Minimum direct gaps of crystals that contain magnesium

For 12 crystals that contain magnesium, the minimum direct gaps were calculated with GLLB-SC using GPAW 26.7.0. The results are given in the table. Atomic positions and cell parameters were taken from earlier relaxations with PBEsol. Values of the mean atomic mass were obtained from the formula, not from the calculations.

| crystal | structure | minimum direct gap (eV) | mean atomic mass (u) |
|---|---|---|---|
| Mg2Zn3PbTe6 | P3m1 | 2.2 | 101.46 |
| MgHgSe2 | R3m | 1.0 | 95.71 |
| MgTe | P6_422 | 3.6 | 75.95 |
| MgZnSe2 | P6_3mc | 2.9 | 61.91 |
| MgZnSeS | Pmm2 | 3.8 | 50.18 |
| MgMoN2 | P6_3/mmc | 2.0 | 37.07 |
| MgZn3O4 | I-42m | 3.3 | 35.56 |
| MgZnO2 | Pmmn | 5.0 | 30.42 |
| MgO | Pm-3n | 6.4 | 20.15 |
| MgSiN2 | Pna2_1 | 7.1 | 20.10 |
| MgSO4 | I-4 | 10.6 | 20.06 |
| LiMgN | Pnma | 4.5 | 15.08 |

- MgSO4 has the largest minimum direct gap of all entries, 10.6 eV, while MgHgSe2 has the smallest minimum direct gap, 1.0 eV.
- For most pairs of crystals in the table, the one with the larger minimum direct gap has the lower mean atomic mass.
- MgTe and MgMoN2 do not follow this trend. MgTe has the larger minimum direct gap (3.6 eV against 2.0 eV), but its mean atomic mass is higher (75.95 u against 37.07 u).
- The same deviation occurs for MgZnSeS relative to MgZn3O4. The larger minimum direct gap belongs to MgZnSeS (3.8 eV vs. 3.3 eV), but its mean atomic mass is higher (50.18 u vs. 35.56 u).
- For the 4 crystals that contain oxygen, the mean minimum direct gap is 6.3 eV. For the remaining crystals it is 3.4 eV.